Table of formation energy and mean nearest-neighbour distance: crystals of space group Pm that contain nickel

Below are calculated values of the formation energy and mean nearest-neighbour distance for 19 crystals of space group Pm that contain nickel. The method throughout was PET-OMat-S, run in UPET.

| crystal | formation energy (eV/atom) | mean nearest-neighbour distance (Å) |
|---|---|---|
| VNi3Si3Ge | -0.32 | 2.3501 |
| Ni3Pd2PtSiGe2 | -0.45 | 2.3790 |
| CoNi6PtSi8 | -0.51 | 2.2981 |
| Ti4Al4NiCu3 | -0.35 | 2.5401 |
| Ni3Pt5Si6Ge2 | -0.52 | 2.3802 |
| Ni3Pt5Si7Ge | -0.56 | 2.3780 |
| Co3NiSb3As5 | -0.20 | 2.4054 |
| NbCo4Ni3Si4 | -0.42 | 2.3403 |
| NiAg2Sn | 0.04 | 2.7165 |
| TiCoNi2Ge4 | -0.24 | 2.4101 |
| Co2Ni2Si3Ge | -0.43 | 2.2941 |
| Ni2PtIrSi3Ge | -0.53 | 2.3613 |
| TaNi2PtSi4 | -0.34 | 2.3508 |
| Ni3PdGe4 | -0.31 | 2.3996 |
| Zr2NbNiSi4 | -0.58 | 2.4904 |
| ScNi6C2S2 | -0.19 | 1.9834 |
| Ni2PtIrSi2Ge2 | -0.42 | 2.3716 |
| Ni4Si3Ge | -0.42 | 2.3047 |
| ZrNbNi2 | -0.28 | 2.5993 |

The formation energy is highest for NiAg2Sn (0.04 eV/atom) and lowest for Zr2NbNiSi4 (-0.58 eV/atom). Sorting by mean nearest-neighbour distance does not bring the formation energy into any recognisable order here.